The quasiparticle mass enhancement and maximum lasting d-shell moment of 7 crystals of space group I4/mmm were calculated with PBEsol+DMFT in w2dynamics 1.1.5 on the bands of Quantum ESPRESSO 7.5 and are gathered in the table that follows. All structures were first relaxed with r2SCAN, and the properties were then calculated on those geometries. DMFT describes the paramagnet at 600 K.

| crystal | mass enhancement | max. lasting moment of a d shell (μB) |
|---|---|---|
| Nb3Cu4 | 1.16 | 0.2 |
| NbGe2 | 1.07 | 0.1 |
| V2In | 1.38 | 0.3 |
| Mn2Ga | 1.66 | 0.6 |
| Al4Co2AgRu | 1.27 | 0.2 |
| ZrNb3N4 | 1.11 | 0.1 |
| V7Cu | 1.34 | 0.3 |

At 1.66, the quasiparticle mass enhancement of Mn2Ga is the largest listed, whereas that of NbGe2, at 1.07, is the smallest. Sorting the table by quasiparticle mass enhancement shows the maximum lasting d-shell moment changing in the same direction in most cases, if not in all. Averaged over the 3 crystals that contain niobium, the quasiparticle mass enhancement is 1.11, against 1.41 for the rest.